### Computed mean nearest-neighbour distance, net spin moment per atom and density for crystals that contain iron

This table collects PBEsol results for the mean nearest-neighbour distance, net spin moment per atom and density of 15 crystals that contain iron. I performed the calculations with VASP 6.6.1.

```
crystal     structure  mean nearest-neighbour distance (Å)  net moment per atom (μB)  density (g/cm³)
KFe2Sb2        I4/mmm                               2.7385                      0.81            5.884
Ce2FeIrSi2      P-4m2                               2.5899                      0.23            8.770
Fe2Pd       CdI2 type                               2.5832                      1.93            9.484
FeRu             R-3m                               2.5599                      0.79           10.751
Fe3Ni4Pt         R-3m                               2.5218                      1.33           10.871
AlFeCoNi       I4/mmm                               2.4406                      1.04            7.402
FeCoPd2B2        Fmm2                               2.2305                      0.56            9.443
MgFe3O4         Pm-3m                               2.1223                      1.50            5.555
FeCoO2          P-3m1                               2.0943                      1.70            6.553
LaSc2FeO6          R3                               2.0596                      0.50            5.180
CaFeF4         I4/mcm                               2.0539                      0.67            3.775
Ca2VFeO6       P4/mmm                               1.9987                      0.25            4.499
LiLa2FeO6         R-3                               1.9750                      0.30            6.603
MnFe2O4        spinel                               1.9355                      1.00            5.692
SrFe2P4O14        P-1                               1.6174                      0.48            3.521
```

I find the largest mean nearest-neighbour distance for KFe2Sb2 and the smallest for SrFe2P4O14, at 2.7385 Å and 1.6174 Å respectively. A larger mean nearest-neighbour distance mostly goes along with a higher density in this set. An exception: KFe2Sb2 has a larger mean nearest-neighbour distance than FeCoPd2B2 (2.7385 Å against 2.2305 Å), yet its density of 5.884 g/cm³ is lower than the 9.443 g/cm³ of FeCoPd2B2. Likewise, the mean nearest-neighbour distance of MgFe3O4 (2.1223 Å) is larger than that of LiLa2FeO6 (1.9750 Å), while the density of MgFe3O4 (5.555 g/cm³) is lower than that of LiLa2FeO6 (6.603 g/cm³).